For 12 crystals that contain tin I calculated the band gaps with PBE, using ABINIT, and collected the results in the table below. The crystal structures were relaxed beforehand with PBEsol, not with the method used for these values. Keep in mind that the mean atomic mass comes from the formula, not from the calculations. Band gaps calculated with PBE are usually smaller than measured ones. These numbers do not show which of the crystals can be made. Some of them have so far only been described on paper.

| crystal | structure | mean atomic mass (u) | band gap (eV) |
|---|---|---|---|
| SiGeSn2 | P3m1 | 85 | 0.00 |
| GeSnCS | R3m | 59 | 0.00 |
| Zr3Ta3Sn2 | Pmm2 | 132 | 0.00 |
| TaSnC2 | P6_3mc | 81 | 0.00 |
| SnSe | rock salt | 99 | 0.00 |
| SiSnC2 | P3m1 | 43 | 1.12 |
| Ge5SnN8 | R-3m | 42 | 1.32 |
| CaTi2SnO6 | Fm-3m | 35 | 1.45 |
| In4Si2GeSnO14 | Cm | 42 | 2.26 |
| Sr2TiSnO6 | Pmm2 | 44 | 2.29 |
| Na2MoSnO6 | R-3 | 36 | 2.35 |
| SiGe2SnO8 | P1 | 35 | 3.04 |

The mean band gap is 2.28 eV for the 5 crystals that contain oxygen and 0.35 eV for all the others. Looking down the columns, crystals with a higher mean atomic mass usually show a smaller band gap. For Sr2TiSnO6 and Ge5SnN8, the mean atomic mass is 44 u and 42 u, and the band gap is 2.29 eV and 1.32 eV. Here the crystal with the higher mean atomic mass has the larger band gap, against the tendency.